### Computed values of surface energy, work function and density of states near the Fermi level for films with (010) faces that contain carbon

The following table gives 8 films with (010) faces that contain carbon together with their surface energy, work function and density of states near the Fermi level, as obtained from PBE calculations run in CP2K.

| crystal | crystal structure | film | surface energy (J/m²) | work function (eV) | DOS within 0.2 eV of the Fermi level (states/eV per atom) |
|---|---|---|---|---|---|
| Hf4CN3(010) | C2/m | 4.8 Å | 3.186 | 3.534 | 0.526 |
| Ta2VCN2(010) | Amm2 | 13.6 Å | 3.308 | 4.303 | 0.585 |
| TaNbVC3(010) | Imm2 | 6.6 Å | 1.466 | 3.804 | 0.497 |
| Ta2NbC3(010) | Immm | 6.7 Å | 1.558 | 3.522 | 0.365 |
| Ta5NbC6(010) | C2/m | 4.8 Å | 3.564 | 4.272 | 0.655 |
| YCoC2(010) | Amm2 | 11.3 Å | 2.325 | 4.170 | 0.397 |
| Ta2NbCN2(010) | Amm2 | 13.8 Å | 3.182 | 4.581 | 0.387 |
| ZrTa4C5(010) | Immm | 9.0 Å | 1.574 | 3.543 | 0.271 |

At one end of the range is Ta5NbC6(010), whose surface energy is highest in the table at 3.564 J/m², and at the other end is TaNbVC3(010), whose surface energy is lowest, at 1.466 J/m². As a rule, though not without exceptions, the crystals whose surface energy is higher also have a higher density of states near the Fermi level. One exception is worth pointing out: Ta2NbCN2(010) has a higher surface energy than TaNbVC3(010) (3.182 J/m² against 1.466 J/m²), but its density of states near the Fermi level is lower, 0.387 states/eV per atom compared with 0.497 states/eV per atom. If we separate out the 3 crystals that contain nitrogen, their surface energy averages 3.225 J/m², against 2.097 J/m² for the others.